**How crystals that contain arsenic compare in shear modulus and Poisson's ratio**

This table gathers 12 crystals that contain arsenic and gives the shear modulus and Poisson's ratio of each, as PET-OMAD-S predicts them in UPET 0.3.1.

```
crystal    structure  shear modulus (GPa)  Poisson's ratio
HgGeAsN         P3m1                   29             0.32
GaB3As4        P-43m                   76             0.22
Al3Sb2As        P3m1                   29             0.27
ZnSnAsP           Cc                   32             0.28
Y4Bi3As        Pm-3m                   36             0.26
AlGaSbAs          Pc                   31             0.26
RbZn4As3      P4/mmm                   18             0.29
RuAs4            P-1                   71             0.24
LaRu4As12       Im-3                   77             0.24
AlGaBiAs        P3m1                   23             0.30
Ga5AsP4           Cm                   44             0.25
Si3As4         P-43m                   41             0.23
```

The table shows an opposing tendency: a higher shear modulus usually goes with a lower Poisson's ratio. With a shear modulus of 29 GPa, HgGeAsN outranks RbZn4As3 at 18 GPa. Its Poisson's ratio, however, comes out higher: 0.32 for HgGeAsN against 0.29 for RbZn4As3. The 3 crystals that contain aluminium have a mean shear modulus of 28 GPa, while the others average 47 GPa. LaRu4As12 has the highest shear modulus in the table, 77 GPa, while RbZn4As3 has the lowest, 18 GPa.